Results for crystals that contain carbon: mean nearest-neighbour distance, elastic constant C11, longitudinal speed of sound and transverse speed of sound

For 12 crystals that contain carbon, mean nearest-neighbour distance, elastic constant C11, longitudinal speed of sound and transverse speed of sound were calculated with PET-OMat-S in UPET and are tabulated below.

| crystal | structure | mean nearest-neighbour distance (Å) | C11 (GPa) | longitudinal speed of sound (km/s) | transverse speed of sound (km/s) |
|---|---|---|---|---|---|
| TaNbSiC | R3m | 2.326 | 256 | 5.1 | 2.062 |
| CdNi3C | Pm-3m | 2.088 | 305 | 5.5 | 2.651 |
| Nb2W2C3 | I4/mmm | 2.148 | 596 | 6.6 | 3.720 |
| YNbC2 | R-3m | 2.325 | 373 | 7.7 | 4.639 |
| La3InC | Pm-3m | 2.838 | 102 | 4.0 | 2.368 |
| Ti12Si4BC | P-62m | 2.481 | 275 | 7.8 | 4.551 |
| HfTa3C4 | Pm-3m | 2.257 | 623 | 6.2 | 3.649 |
| Ta2NbC3 | P-6 | 2.147 | 378 | 6.1 | 3.305 |
| TiSi4C5 | R3m | 1.907 | 408 | 10.3 | 6.031 |
| Ge3C | P-3m1 | 2.122 | 115 | 4.9 | 2.891 |
| HfCrCN | P3m1 | 2.120 | 517 | 7.1 | 4.178 |
| Hf7CN6 | R-3m | 2.267 | 435 | 5.7 | 3.262 |

Where the transverse speed of sound is higher, the longitudinal speed of sound is usually higher too. Compared with Ti12Si4BC, YNbC2 has a higher transverse speed of sound (4.639 km/s, 4.551 km/s) and still a lower longitudinal speed of sound (7.7 km/s, 7.8 km/s). With 6.031 km/s, TiSi4C5 tops the table in transverse speed of sound. At the bottom is TaNbSiC, with 2.062 km/s.